**Crystals of space group I4/mmm: densities of states near the Fermi level**

The densities of states near the Fermi level given here for 13 crystals of space group I4/mmm are computed values. They come from PW91 calculations carried out with GPAW 26.7.0. The atomic positions and cell shapes were taken from a prior PBEsol relaxation. Unlike the other columns, the mean atomic mass is not computed. It is fixed by the composition.

```
crystal	DOS within 0.2 eV of the Fermi level (states/eV per atom)	mean atomic mass (u)
Nb4N3	0.397	59.1
Bi2TeO2	0.038	115.5
La2CuO4	0.157	57.9
Hf2Au	0.360	184.7
CeGa2Ni2	1.793	79.4
Sr2Fe2S2OF2	0.446	45.0
WSi2	0.084	80.0
WMo2	0.565	125.2
Sr2MnS4	0.404	51.2
In2TeO2	0.202	77.8
NbSi2	0.312	49.7
TlCu2Se2	0.456	97.9
CeNi2Si2	1.237	62.7
```

- The density of states near the Fermi level of CeGa2Ni2 is the highest in this set, at 1.793 states/eV per atom. At the other end, Bi2TeO2 has a density of states near the Fermi level of 0.038 states/eV per atom.
- No clear trend links the mean atomic mass to the density of states near the Fermi level here.
- In mean atomic mass, CeGa2Ni2 and WSi2 are almost the same, with 79.4 u and 80.0 u. In density of states near the Fermi level, they differ markedly, with 1.793 states/eV per atom and 0.084 states/eV per atom.